Below you find the band gaps for 7 crystals of space group P2. The numbers are calculated values. We used SCAN in VASP 6.6.1. The geometry of each crystal was relaxed earlier, using PBE. Unlike the other columns, the mean atomic mass depends only on the formula.

| crystal | mean atomic mass (u) | band gap (eV) |
|---|---|---|
| ZrSiGeO6 | 32.0 | 4.960 |
| TaSi2Ge2PbC2 | 76.7 | 0.000 |
| NbAl4Mo | 49.5 | 0.000 |
| AlAuMo2O8 | 45.3 | 0.561 |
| HfSiGeTe6 | 116.1 | 0.226 |
| HfSiGeO6 | 41.7 | 4.835 |
| SiGeSnO6 | 35.0 | 3.269 |

Crystals with a larger band gap tend to have a lower mean atomic mass. Take HfSiGeTe6 and NbAl4Mo. The band gap of HfSiGeTe6 is larger, 0.226 eV against 0.000 eV. But its mean atomic mass is higher, 116.1 u against 49.5 u. The mean band gap is 3.406 eV for the 4 crystals that contain oxygen. It is 0.075 eV for all the others.